Using ABINIT with LDA, we obtained the minimum direct gaps of 13 crystals that contain silicon, listed in the table below. The crystal structures had been relaxed with PBE before these calculations. Unlike the other columns, the mean atomic mass comes from the formula and not from the calculations.

\begin{tabular}{lrrr}
\hline
crystal & structure & minimum direct gap (eV) & mean atomic mass (u) \\
\hline
SiC7 & P-43m & 2.848 & 14.0 \\
Si3CO8 & C2 & 5.605 & 18.7 \\
SiO2 & P6\_222 & 5.421 & 20.0 \\
SiC & zinc blende & 4.509 & 20.0 \\
Na2Si2O5 & Ccc2 & 4.256 & 20.2 \\
SiGeO4 & F-43m & 4.000 & 27.5 \\
Si3SnO8 & C2 & 3.307 & 27.6 \\
Si4SnC5 & I-4m2 & 1.192 & 29.1 \\
ZrSiO4 & Cmmm & 1.294 & 30.6 \\
BaZrSi3O9 & P-6c2 & 4.645 & 32.6 \\
ZrSiC2 & P3m1 & 0.725 & 35.8 \\
Ag2Si2O5 & P2 & 1.389 & 39.1 \\
SiPbC2 & P6\_3mc & 0.807 & 64.8 \\
\hline
\end{tabular}

The minimum direct gap is largest for Si3CO8 at 5.605 eV and smallest for ZrSiC2 at 0.725 eV. The table shows a tendency for the minimum direct gap to drop as the mean atomic mass rises. Compare BaZrSi3O9 and SiC7: the mean atomic mass is 32.6 u for BaZrSi3O9 and 14.0 u for SiC7, while the minimum direct gap is 4.645 eV and 2.848 eV. Against the tendency, the minimum direct gap of BaZrSi3O9 is larger. The mean minimum direct gap is 3.740 eV for the 8 crystals that contain oxygen and 2.016 eV for the remaining ones.